### Longitudinal speed of sound, minimum optical phonon frequency, lattice thermal conductivity at 300 K and maximum zone-centre phonon frequency without LO shift of crystals of four elements

For 6 crystals of four elements, the longitudinal speed of sound, minimum optical phonon frequency, lattice thermal conductivity at 300 K and maximum zone-centre phonon frequency without LO shift were calculated with PET-OMAD-S in UPET and are given in the table.

| crystal | structure | longitudinal speed of sound (km/s) | min. optical phonon at Γ (cm⁻¹) | lattice thermal conductivity at 300 K (W/(m K)) | max. phonon at Γ, no LO shift (cm⁻¹) |
|---|---|---|---|---|---|
| KLiZnTe2 | I-4m2 | 2.890 | 70 | 1.10 | 341 |
| ZnAg2GeTe4 | I-4 | 3.373 | 29 | 1.46 | 211 |
| Al2Ga4As3P3 | P3m1 | 5.431 | 39 | 29.07 | 427 |
| Al2InAsP2 | Cm | 5.640 | 73 | 19.69 | 431 |
| Al4SbAsP2 | I-42m | 5.965 | 98 | 30.65 | 395 |
| AlGa3InN5 | R3m | 6.986 | 69 | 61.68 | 757 |

- As a tendency, the longitudinal speed of sound increases with the lattice thermal conductivity at 300 K.
- Al2Ga4As3P3 and Al2InAsP2 are one exception to this tendency: Al2Ga4As3P3 has the higher lattice thermal conductivity at 300 K (29.07 W/(m K) against 19.69 W/(m K)), yet its longitudinal speed of sound is lower (5.431 km/s against 5.640 km/s).
- The highest longitudinal speed of sound in the table belongs to AlGa3InN5, at 6.986 km/s, and the lowest to KLiZnTe2, at 2.890 km/s.

Calculations of this kind do not show whether all of these crystals can be made. Some of them exist only on paper.